### Calculated effective electron masses of crystals that contain oxygen

For 18 crystals that contain oxygen I ran r2SCAN calculations in GPAW 26.7.0. The table gives the resulting effective electron masses. Do not count the mean atomic mass among the results. You can work it out from the formula.

```
crystal	structure	mean atomic mass (u)	electron mass (mₑ)
ScH3C3O6	R3m	13.85	1.2
SiO2	I4/mmm	20.03	0.6
K2PO3F	Pnma	25.17	0.5
MgGe3O7	C2	32.20	0.3
KMgNiIO6	P312	34.50	0.7
VAgO3	R-3	41.36	2.4
Zn2GeSnO6	R3	41.81	0.2
FeSbO3	R3m	45.12	2.6
SrCaSn2O6	P4/mmm	46.11	0.2
Hf2TiSiO8	I-4m2	46.74	1.7
MgCdSn2O6	R3	47.01	0.3
LuNbO4	Cmmm	55.31	0.9
SrCaHf2O6	Imm2	58.07	0.7
HfSnO4	Pnc2	60.20	0.5
ZrHf2O6	I4/mmm	60.47	1.0
Ba2ZrHfO6	P4/mmm	64.04	0.5
LaAl2Bi5O12	Cm	71.49	0.6
InAg7O4	R-3m	77.83	0.3
```

VAgO3 and Zn2GeSnO6 have nearly equal mean atomic mass, 41.36 u and 41.81 u. Yet for VAgO3 the effective electron mass is 2.4 mₑ, and for Zn2GeSnO6 it is 0.2 mₑ. Look at the mean atomic mass and effective electron mass columns side by side. No clear trend appears in this set. The mean effective electron mass is 0.3 mₑ for the 4 crystals that contain tin. It is 1.0 mₑ for the others in the table. Keep in mind that not every crystal here has been made. Some exist only on paper, and the calculations cannot tell which.